### The gap between filled and empty levels and maximum atomic spin moment of hydrogen vacancies in crystals that contain hydrogen

The following table lists 10 hydrogen vacancies in crystals that contain hydrogen together with their gap between filled and empty levels and maximum atomic spin moment, values that were obtained from PBEsol calculations carried out in Quantum ESPRESSO 7.5.

```
crystal        crystal structure                                     defect  gap between filled and empty levels (eV)  max. spin moment of an atom (μB)
Sr2H2BrCl                   P4mm                H vacancy, cell of 23 atoms                                       0.7                              0.03
KMgH3           cubic perovskite                H vacancy, cell of 39 atoms                                       0.2                              0.02
CdGeH2O4                      Pm  H vacancy (site 2 of 2), cell of 31 atoms                                       0.0                              0.25
BaHCl                     P4/nmm                H vacancy, cell of 23 atoms                                       0.1                              0.03
Ba2H3NO6                   P-62m                H vacancy, cell of 23 atoms                                       0.4                              0.90
NaHO                        Pbcm                H vacancy, cell of 23 atoms                                       0.1                              0.67
LiHS                      Pmc2_1  H vacancy (site 2 of 2), cell of 23 atoms                                       0.1                              0.17
NaAl3H6Se2O14               R-3m                H vacancy, cell of 25 atoms                                       0.6                              0.61
BaLiH3          cubic perovskite                H vacancy, cell of 39 atoms                                       0.0                              0.03
NaH                    rock salt                H vacancy, cell of 31 atoms                                       0.3                              0.01
```

In this table, the maximum atomic spin moment and the gap between filled and empty levels do not appear to be related in any clear way.